The densities reported here for 14 crystals of space group P-3m1 are calculated values. I obtained them with optB88-vdW, as implemented in SIESTA, and list them in the table. The mean atomic mass column requires no calculation, as it is determined by the formula of each crystal.

| crystal | density (g/cm³) | mean atomic mass (u) |
|---|---|---|
| Bi4SeS | 8.40 | 158 |
| Hf3SnSe8 | 6.77 | 107 |
| Ga2Ge2Te5 | 6.01 | 103 |
| Ga2Ge2Se5 | 5.41 | 76 |
| NbAl2Ru3 | 8.54 | 75 |
| Sc2Ge2Se5 | 4.82 | 70 |
| Ba3Hf2TiO9 | 7.51 | 64 |
| ZrSnS4 | 4.06 | 56 |
| LaYO3 | 6.05 | 55 |
| Ga2Ge2S5 | 4.10 | 49 |
| Y2O3 | 5.47 | 45 |
| Y2CN2O2 | 4.21 | 36 |
| Mg2ZnO3 | 4.57 | 27 |
| K3NaS2O8 | 2.74 | 24 |

In this set, the density is highest for NbAl2Ru3 and lowest for K3NaS2O8, at 8.54 g/cm³ and 2.74 g/cm³ respectively. As a rule, though not without exception, a crystal with a higher mean atomic mass also has a higher density here. I find a departure from this tendency in Hf3SnSe8 and NbAl2Ru3. The mean atomic mass is 107 u for Hf3SnSe8 and 75 u for NbAl2Ru3, so it is higher for Hf3SnSe8, yet the density of Hf3SnSe8, 6.77 g/cm³, is lower than the 8.54 g/cm³ of NbAl2Ru3. That Hf3SnSe8 is less dense than NbAl2Ru3 even though its atoms are heavier is explained by the space they occupy, 26.3 Å³ per atom compared with 14.6 Å³ for NbAl2Ru3. Although the mean atomic mass is almost equal for Ga2Ge2Se5 (76 u) and NbAl2Ru3 (75 u), the density is 5.41 g/cm³ for the former and 8.54 g/cm³ for the latter. The series Ga2Ge2S5 4.10 g/cm³, Ga2Ge2Se5 5.41 g/cm³, Ga2Ge2Te5 6.01 g/cm³ differs only in one element, taken down a group, and the density rises monotonically along it.

I note that such calculations cannot tell whether each of these crystals can actually be made, and some exist only as hypothetical structures.